### A table of net spin moment per atom, degree of spin polarisation near the Fermi level and density of states near the Fermi level for crystals that contain boron

For 9 crystals that contain boron, we calculate the net spin moment per atom, degree of spin polarisation near the Fermi level and density of states near the Fermi level with PBEsol, running the calculations in Quantum ESPRESSO 7.5, and collect the results in the table below.

| crystal | net moment per atom (μB) | degree of spin polarisation (%) | DOS within 0.2 eV of the Fermi level (states/eV per atom) |
|---|---|---|---|
| MnFeB8 (P2/m) | 0.05 | 9.68 | 0.19 |
| MnFeB2 (I-4m2) | 0.76 | 10.47 | 0.70 |
| Mn3B4 (Immm) | 0.67 | 18.15 | 0.63 |
| MnMoB2 (I-4m2) | 0.43 | 24.47 | 0.35 |
| FeCoB2 (Imma) | 0.34 | 32.99 | 0.59 |
| Fe2CoCuB4 (Imm2) | 0.19 | 40.87 | 0.51 |
| FeNiB2 (Imma) | 0.19 | 41.61 | 0.43 |
| FePdB2 (Imma) | 0.20 | 51.72 | 0.51 |
| FeB (Pnma) | 0.57 | 74.98 | 0.79 |

Where the density of states near the Fermi level is higher, the net spin moment per atom tends to be larger too. The trend does not hold for Fe2CoCuB4 and MnMoB2. The density of states near the Fermi level of Fe2CoCuB4 (0.51 states/eV per atom) exceeds that of MnMoB2 (0.35 states/eV per atom), while the net spin moment per atom of Fe2CoCuB4 (0.19 μB) is smaller than the 0.43 μB of MnMoB2. No crystal here has a density of states near the Fermi level above that of FeB, 0.79 states/eV per atom, and none falls below that of MnFeB8, 0.19 states/eV per atom.